Computed density and mean nearest-neighbour distance for crystals that contain phosphorus

For 9 crystals that contain phosphorus, the density and mean nearest-neighbour distance come from calculations with PET-MAD-S 1.6+D3(BJ) in UPET 0.3.1. The table collects them. The mean atomic mass comes from the formula, not from the calculations.

| crystal | structure | density (g/cm³) | mean nearest-neighbour distance (Å) | mean atomic mass (u) |
|---|---|---|---|---|
| B4Sb3P | P-43m | 5.7 | 2.11 | 54.94 |
| AlGa2In3P6 | P3m1 | 4.3 | 2.41 | 58.06 |
| ZnPS3 | C2/m | 3.3 | 2.13 | 38.51 |
| Al3InP4 | R3m | 3.1 | 2.38 | 39.96 |
| AlBP2 | R3m | 2.6 | 2.07 | 24.93 |
| Sc2BeP2S | P-6m2 | 2.5 | 2.30 | 32.16 |
| AlB7P8 | P-6m2 | 2.2 | 1.88 | 21.90 |
| AlPS4 | P222 | 2.0 | 2.09 | 31.03 |
| SiPCl | Cc | 2.0 | 2.07 | 31.50 |

AlGa2In3P6 has the largest mean nearest-neighbour distance in the table, 2.41 Å. AlB7P8 has the smallest, 1.88 Å. The mean atomic mass and the mean nearest-neighbour distance tend to rise together. A higher mean atomic mass usually comes with a larger mean nearest-neighbour distance. B4Sb3P and Sc2BeP2S go against this. B4Sb3P has a higher mean atomic mass (54.94 u against 32.16 u), yet its mean nearest-neighbour distance is smaller (2.11 Å against 2.30 Å).